Below are the shear modulus, longitudinal speed of sound, elastic constant C13 and minimum optical phonon frequency of 10 crystals of space group P-62m, all calculated in SevenNet at the SevenNet-0 level.

| crystal | shear modulus (GPa) | longitudinal speed of sound (km/s) | C13 (GPa) | min. optical phonon at Γ (cm⁻¹) |
|---|---|---|---|---|
| TiReGe | 37 | 4.7 | 167.8 | 63.0 |
| Ti3Co3Si2Ge | 54 | 6.3 | 153.8 | 107.4 |
| Hf3Co3Si2Ge | 54 | 4.8 | 143.6 | 89.4 |
| Zr3Co3Si2Ge | 54 | 5.7 | 132.8 | 98.5 |
| Zr3Ga2Cu4 | 35 | 4.8 | 115.8 | 64.6 |
| ThAlRh | 17 | 3.9 | 115.1 | 51.3 |
| Zr6Ga2Ag | 11 | 4.1 | 96.5 | 53.1 |
| Zr3Cu4Pb2 | 18 | 3.5 | 85.0 | -48.8 |
| MgFeGe | 34 | 4.8 | 75.0 | 100.9 |
| Zn2SnF6 | 20 | 4.5 | 46.9 | 71.8 |

The highest longitudinal speed of sound belongs to Ti3Co3Si2Ge (6.3 km/s), the lowest to Zr3Cu4Pb2 (3.5 km/s). The longitudinal speed of sound mostly rises with the minimum optical phonon frequency: a higher minimum optical phonon frequency tends to come with a higher longitudinal speed of sound. The trend fails for MgFeGe against Zr3Co3Si2Ge. With the higher minimum optical phonon frequency (100.9 cm⁻¹ against 98.5 cm⁻¹), MgFeGe has the lower longitudinal speed of sound (4.8 km/s against 5.7 km/s). Down one group (Ti3Co3Si2Ge 6.3 km/s, Zr3Co3Si2Ge 5.7 km/s, Hf3Co3Si2Ge 4.8 km/s), the longitudinal speed of sound decreases at every step. Averaged over the 3 crystals that contain silicon, the longitudinal speed of sound is 5.6 km/s, against 4.3 km/s for the remainder.

Imaginary phonon frequencies appear in the table with a negative sign. Where they occur, the structure is not stable in this form.